The table below gives the maximum shift of a host atom, density of states near the Fermi level and defect formation energy of 14 point defects in crystals that contain tungsten, calculated with PBEsol in the unnamed plane-wave code.

```
crystal	crystal structure	defect	max. shift of a host atom (Å)	DOS within 0.4 eV of the Fermi level (states/eV per atom)	defect formation energy (eV)
NbWSe2S2	–	Se-on-S antisite (next to 1 Nb and 2 W), sheet, cell of 36 atoms	0.06	0.478	0.382
VWS4	–	S vacancy (next to 2 V and 1 W), sheet, cell of 35 atoms	0.47	0.395	2.216
ZrHfWMo3	R3m	W-on-Mo antisite, cell of 24 atoms	0.01	0.548	0.009
WMoB	P3m1	B vacancy, cell of 26 atoms	0.07	0.502	2.235
WMo3	P4/mmm	Mo vacancy (next to 4 Mo and 4 W), cell of 31 atoms	0.03	0.570	3.127
Nb2WCN2	P3m1	Nb vacancy (next to 3 C and 3 N), cell of 23 atoms	0.12	0.223	4.507
W2MoN3	P-6m2	Mo vacancy, +2% biaxial strain in the (0001) plane, cell of 23 atoms	0.09	0.459	-0.916
NbW2S6	–	S vacancy (next to 2 Nb and 1 W), sheet, cell of 26 atoms	0.08	0.420	3.042
Ta2WMoP4	Amm2	C interstitial, cell of 25 atoms	0.16	0.327	3.534
Nb4WCN4	P3m1	Nb vacancy (site 2 of 4), cell of 39 atoms	0.22	0.181	4.148
Hf3W3C5	Cm	W-on-Hf antisite (site 2 of 2), cell of 33 atoms	0.07	0.356	2.331
Ta3WMo2	Amm2	Ta-on-Mo antisite (14-fold site), cell of 36 atoms	0.03	0.718	-0.033
Ta2WMoC4	Amm2	C vacancy (next to 1 Mo, 3 Ta and 2 W), cell of 23 atoms	0.04	0.478	1.397
W2B	I4/mcm	H interstitial, cell of 25 atoms	0.05	0.518	0.638
```

- There is a general tendency for the density of states near the Fermi level to be lower where the maximum shift of a host atom is larger.
- An exception can be seen in the S vacancy in VWS4, whose maximum shift of a host atom (0.47 Å) is larger than that of the Nb vacancy in Nb2WCN2 (0.12 Å), while its density of states near the Fermi level (0.395 states/eV per atom) is higher than that of the Nb vacancy in Nb2WCN2 (0.223 states/eV per atom).
- A further exception concerns the Mo vacancy in W2MoN3 and the W-on-Hf antisite in Hf3W3C5: the Mo vacancy in W2MoN3 has the larger maximum shift of a host atom of the two (0.09 Å against 0.07 Å), yet its density of states near the Fermi level is higher than that of the W-on-Hf antisite in Hf3W3C5 (0.459 states/eV per atom against 0.356 states/eV per atom).
- The mean density of states near the Fermi level is 0.288 states/eV per atom for the 3 crystals that contain nitrogen, against 0.483 states/eV per atom for the rest.
- In the table, the Ta-on-Mo antisite in Ta3WMo2 has the highest density of states near the Fermi level and the Nb vacancy in Nb4WCN4 the lowest density of states near the Fermi level, with values of 0.718 states/eV per atom and 0.181 states/eV per atom respectively.

The defects in question are neutral. In computing their energies, atoms are taken to be exchanged with the pure elements.